# A table of density of states near the Fermi level and Fermi velocity for crystals that contain bismuth

The table below collects the density of states near the Fermi level and Fermi velocity for 14 crystals that contain bismuth, computed with PBE in GPAW 26.7.0. These calculations start from structures relaxed earlier with another method, namely PBEsol. Keep in mind that the mean atomic mass is not an output of the calculations, because the formula fixes it.

```
crystal  structure  DOS within 0.2 eV of the Fermi level (states/eV per atom)  mean atomic mass (u)  mean Fermi velocity (×10⁵ m/s)
PbBi        P4/mmm                                                        0.5                   208                           11.74
AuSn2Bi      P-3m1                                                        0.5                   161                            9.50
AgAu2Bi      P-6m2                                                        0.4                   178                            8.61
GeBiTe2       P2/m                                                        0.5                   134                            7.77
Bi2SbCl       R-3m                                                        0.6                   144                            6.88
ScBi     rock salt                                                        0.2                   127                            6.40
Co2BiP       P-6m2                                                        0.5                    89                            4.62
AuBiSe2       P3m1                                                        0.3                   141                            4.39
CuBiSe2        R3m                                                        0.4                   108                            4.17
CuBiTe2        R3m                                                        0.4                   132                            4.14
InBiS2       P-6m2                                                        0.2                    97                            4.06
CuBiS2        P3m1                                                        0.6                    84                            3.85
In2BiP         R3m                                                        0.2                   117                            3.77
MnCrBiP       P3m1                                                        0.7                    87                            2.97
```

Of all the crystals here, PbBi gives the highest Fermi velocity, 11.74 ×10⁵ m/s, and MnCrBiP the lowest Fermi velocity, 2.97 ×10⁵ m/s. As a rough rule in this table, a higher Fermi velocity goes along with a higher mean atomic mass, with some exceptions.

One exception is Co2BiP against CuBiTe2: Co2BiP has the higher Fermi velocity (4.62 ×10⁵ m/s against 4.14 ×10⁵ m/s), yet its mean atomic mass is lower, 89 u against 132 u. On average, the 3 crystals that contain phosphorus come to a Fermi velocity of 3.79 ×10⁵ m/s, while the remaining crystals average 6.50 ×10⁵ m/s.